Calculated with AFQMC in the unnamed code: cohesive energy, density and mean nearest-neighbour distance of 13 crystals of two elements. No calculation went into the mean atomic mass. It is taken from the formula.

```
crystal              cohesive energy (eV/atom)  density (g/cm³)  mean nearest-neighbour distance (Å)  mean atomic mass (u)
PbTe (rock salt)                           3.3              8.3                                3.229                 167.4
MgSe (rock salt)                           3.6              4.2                                2.725                  51.6
GaSb (zinc blende)                         3.1              5.7                                2.633                  95.7
PbF2 (fluorite)                            4.2              8.0                                2.552                  81.7
SrF2 (fluorite)                            5.4              4.3                                2.506                  41.9
AlAs (zinc blende)                         3.9              3.7                                2.460                  51.0
CaF2 (fluorite)                            5.4              3.2                                2.358                  26.0
CdF2 (fluorite)                            3.4              6.4                                2.328                  50.1
BAs (zinc blende)                          4.6              5.2                                2.069                  42.9
Li2O (antifluorite)                        4.0              2.1                                1.986                  10.0
GeC (zinc blende)                          5.5              5.9                                1.979                  42.3
AlN (zinc blende)                          5.8              3.2                                1.899                  20.5
Be2C (antifluorite)                        5.2              2.5                                1.874                  10.0
```

- As a rule, where the mean atomic mass is higher, the mean nearest-neighbour distance is larger too.
- Against the trend, CdF2 has a higher mean atomic mass than SrF2, 50.1 u against 41.9 u, and a mean nearest-neighbour distance that is smaller, 2.328 Å against 2.506 Å.
- The mean nearest-neighbour distance ranges from 1.874 Å for Be2C to 3.229 Å for PbTe.